This table reports calculated mean nearest-neighbour distance, surface energy and minimum direct gap for 15 films with (001) faces. The calculations were made with r2SCAN in VASP 6.6.1.

\begin{tabular}{lrrrrr}
\hline
crystal & crystal structure & film & mean nearest-neighbour distance (Å) & surface energy (J/m²) & minimum direct gap (eV) \\
\hline
CsCl(001) & rock salt & 3.5 Å & 3.503 & 0.1 & 5.20 \\
BaSe(001) & rock salt & 10.0 Å & 3.276 & 0.3 & 2.40 \\
BaCl2(001) & Pnma & 4.7 Å & 3.042 & 0.2 & 6.50 \\
MgTe(001) & rock salt & 17.9 Å & 2.901 & 0.3 & 1.30 \\
BaO(001) & rock salt & 8.4 Å & 2.712 & 0.4 & 2.53 \\
LuAgSe2(001) & P2\_12\_12\_1 & 20.1 Å & 2.674 & 0.5 & 1.65 \\
MgSe(001) & rock salt & 5.4 Å & 2.631 & 0.3 & 3.28 \\
ZnS(001) & P4\_2/mnm & 7.6 Å & 2.250 & 0.6 & 3.14 \\
PtP2(001) & Pa-3 & 5.7 Å & 2.203 & 1.3 & 0.62 \\
AlN(001) & rock salt & 18.2 Å & 2.011 & 1.6 & 3.87 \\
NaMgF3(001) & Pnma & 5.3 Å & 1.985 & 0.8 & 6.55 \\
TaInO4(001) & P2/c & 10.3 Å & 1.942 & 1.5 & 3.27 \\
ZrTiO4(001) & C2/m & 21.7 Å & 1.936 & 1.4 & 3.22 \\
TiO2(001) & Pnma & 18.1 Å & 1.837 & 0.9 & 3.15 \\
GeO2(001) & P4\_12\_12 & 5.4 Å & 1.697 & 1.7 & 2.73 \\
\hline
\end{tabular}

Of the crystals in the table, GeO2(001) has the highest surface energy (1.7 J/m²) and CsCl(001) the lowest (0.1 J/m²). A larger mean nearest-neighbour distance usually goes with a lower surface energy in this table. Compared with TiO2(001), AlN(001) has a larger mean nearest-neighbour distance, 2.011 Å against 1.837 Å. Its surface energy, however, is higher: 1.6 J/m² for AlN(001) and 0.9 J/m² for TiO2(001). With a mean nearest-neighbour distance of 2.011 Å, AlN(001) is close to NaMgF3(001) at 1.985 Å. Their surface energies, 1.6 J/m² and 0.8 J/m², are clearly different.